Computed formation energy and mean nearest-neighbour distance of crystals of three elements

We calculated the formation energy and mean nearest-neighbour distance of 9 crystals of three elements. The method was PET-MAD-S 1.6, and the program was UPET 0.3.1. The results are in the table. The mean atomic mass came from the formula alone, not from the calculations.

```
crystal,structure,formation energy (eV/atom),mean nearest-neighbour distance (Å),mean atomic mass (u)
Rb2ClF,Pma2,-2.471,2.84,56.3
RbBaI3,Pnma,-2.112,3.50,120.7
Nb2CN,Pmmn,-0.943,2.20,53.0
MgPbSe2,P3m1,-0.922,2.67,97.4
Mg3Zn5Te8,Cm,-0.761,2.67,88.8
ScHfB2,Pmc2_1,-0.716,2.15,61.3
HfTi3Si4,Pmm2,-0.501,2.60,54.3
Si2GeC,Pm,0.266,2.00,35.2
SiGe2C2,R3m,0.800,2.01,39.5
```

Mean nearest-neighbour distance and formation energy tended to move in opposite directions. A larger mean nearest-neighbour distance usually came with a lower formation energy. Mg3Zn5Te8 went against this. Its mean nearest-neighbour distance was larger than that of Nb2CN (2.67 Å against 2.20 Å). Yet its formation energy was higher: −0.761 eV/atom against −0.943 eV/atom.

Of all the crystals, SiGe2C2 reached the highest formation energy: 0.800 eV/atom. Rb2ClF had the lowest formation energy: −2.471 eV/atom. Among the crystals that contain silicon, 3 in all, the formation energy averaged 0.188 eV/atom. The remaining crystals averaged −1.321 eV/atom.